**Computed density of states near the Fermi level and net spin moment per atom, films with (100) faces**

The data set covers 7 films with (100) faces. Their density of states near the Fermi level and net spin moment per atom are computed values, from WC calculations run in SIESTA 5.4.2. All structures were relaxed with PBE in an earlier step, and were not relaxed again for these calculations.

| crystal | crystal structure | film | DOS within 0.2 eV of the Fermi level (states/eV per atom) | net moment per atom (μB) |
|---|---|---|---|---|
| TiNbO4(100) | I-4m2 | 7.8 Å | 0.23 | 0.000 |
| Ti3CuSi2(100) | – | 10 Å, Cu at the surface | 0.79 | 0.130 |
| TiFeSb4(100) | I422 | 6.6 Å | 0.86 | 0.282 |
| Al2CoCuRu2(100) | Cmmm | 8.2 Å | 1.11 | 0.338 |
| FeCoB2(100) | Pmn2_1 | 4.5 Å | 0.65 | 0.376 |
| VMnO4(100) | Pmn2_1 | 7.2 Å | 0.19 | 0.664 |
| MnGeSn(100) | P4/nmm | 8.6 Å | 0.68 | 0.883 |

The values of net spin moment per atom span from 0.000 μB (TiNbO4(100)) up to 0.883 μB (MnGeSn(100)). The net spin moment per atom of a crystal here gives little indication of its density of states near the Fermi level. The mean net spin moment per atom is 0.137 μB for the 3 crystals that contain titanium and 0.565 μB for those that do not.